Defect formation energy, maximum shift of a host atom and outward shift of the neighbours for a set of bismuth vacancies in crystals that contain selenium

We calculated the defect formation energy, maximum shift of a host atom and outward shift of the neighbours for 8 bismuth vacancies in crystals that contain selenium and collected the results in the table below. The method was MACE-MPA-0+D3(BJ), and the program was MACE.

| crystal | crystal structure | defect | defect formation energy (eV) | max. shift of a host atom (Å) | mean outward shift of neighbours (Å) |
|---|---|---|---|---|---|
| BiSbSe3 | – | Bi vacancy, sheet, cell of 19 atoms | 2.073 | 0.348 | -0.1 |
| Bi5SbTe5Se | P3m1 | Bi vacancy (site 1 of 5), cell of 35 atoms | 1.267 | 0.247 | -0.1 |
| BiSbTe2Se | R3m | Bi vacancy, +2.4% biaxial strain in the (0001) plane, cell of 34 atoms | 1.689 | 0.143 | 0.0 |
| Bi2SeO2 | I4/mmm | Bi vacancy, cell of 24 atoms | 4.345 | 0.176 | 0.2 |
| Bi4Se3 | R-3m | Bi vacancy (next to 3 Bi and 3 Se), cell of 27 atoms | 0.726 | 0.377 | -0.2 |
| Bi4Te3Se3 | Pm | Bi vacancy (site 3 of 8), cell of 39 atoms | 2.203 | 1.151 | 0.1 |
| Bi6Te5Se | P3m1 | Bi vacancy (site 6 of 6), cell of 35 atoms | 1.286 | 0.433 | -0.4 |
| Bi3Te2Se | P3m1 | Bi vacancy (site 3 of 6), cell of 35 atoms | 1.416 | 0.177 | 0.0 |

When we sorted the crystals by defect formation energy, the outward shift of the neighbours mostly rose along with it: where the defect formation energy was higher, the outward shift of the neighbours was usually larger too. The trend did not hold for every pair. The Bi vacancy in BiSbSe3 had the higher defect formation energy (2.073 eV against 1.416 eV), yet its outward shift of the neighbours (-0.1 Å) was smaller than that of the Bi vacancy in Bi3Te2Se (0.0 Å). Of all the crystals, the Bi vacancy in Bi2SeO2 had the highest defect formation energy (4.345 eV), while the Bi vacancy in Bi4Se3 had the lowest (0.726 eV). The defects we considered were neutral. Their energies referred to atoms exchanged with the pure elements.